Each of the 8 crystals of space group C2/c in this table comes with its formation energy and effective hole mass, as calculated with PBEsol in VASP.

| crystal | formation energy (eV/atom) | hole mass (mₑ) |
|---|---|---|
| SiO2 | −2.863 | 2.92 |
| LuScSi2O7 | −3.278 | 2.91 |
| Ge2SnO6 | −1.692 | 2.76 |
| MgSe2O5 | −1.406 | 1.91 |
| NaCdBO3 | −1.846 | 1.53 |
| KAgGeO3 | −1.341 | 1.04 |
| SrCa2Te3 | −1.671 | 0.31 |
| PdAs2 | −0.285 | 0.20 |

No crystal in the table exceeds the formation energy of PdAs2, at −0.285 eV/atom, and none falls below that of LuScSi2O7, at −3.278 eV/atom. A higher formation energy mostly comes with a smaller effective hole mass.

SiO2 and LuScSi2O7 go against this trend. SiO2 has the higher formation energy (−2.863 eV/atom against −3.278 eV/atom), yet its effective hole mass is larger, at 2.92 mₑ against 2.91 mₑ. Although the formation energy of Ge2SnO6 (−1.692 eV/atom) is close to that of SrCa2Te3 (−1.671 eV/atom), the two differ clearly in effective hole mass: 2.76 mₑ for Ge2SnO6, 0.31 mₑ for SrCa2Te3.